**Computed elastic constant C11, elastic constant C12, elastic constant C44 and minimum direct gap of crystals of space group I-4**

For 8 crystals of space group I-4, the table gives the elastic constant C11, elastic constant C12, elastic constant C44 and minimum direct gap calculated with PBE in CP2K 2026.2.

| crystal | C11 (GPa) | C12 (GPa) | C44 (GPa) | minimum direct gap (eV) |
|---|---|---|---|---|
| SiGeS4 | 44.2 | -1.3 | 27 | 2.4 |
| ScPS4 | 24.7 | 11.0 | 8 | 1.6 |
| ZnHgSiS4 | 56.6 | 23.5 | 29 | 2.0 |
| GaInHgTe4 | 35.1 | 15.1 | 19 | 0.7 |
| YNbGe2O8 | 337.8 | 152.5 | 47 | 2.8 |
| ZnIn2Se4 | 43.7 | 23.9 | 23 | 0.9 |
| ZnHgSiTe4 | 41.2 | 12.8 | 22 | 1.2 |
| ZnHgSiSe4 | 50.3 | 16.6 | 26 | 1.4 |

- Where the minimum direct gap is larger, the elastic constant C44 tends to be higher too.
- Compared with ZnIn2Se4, ScPS4 has the larger minimum direct gap (1.6 eV against 0.9 eV), yet its elastic constant C44, at 8 GPa against 23 GPa, is lower.
- The largest minimum direct gap in the table belongs to YNbGe2O8 (2.8 eV), the smallest to GaInHgTe4 (0.7 eV).
- The series ZnHgSiS4 2.0 eV, ZnHgSiSe4 1.4 eV, ZnHgSiTe4 1.2 eV changes one element down a group, and each step lowers the minimum direct gap.

Some of these crystals exist only on paper, and calculations like these cannot show whether all of them can be made.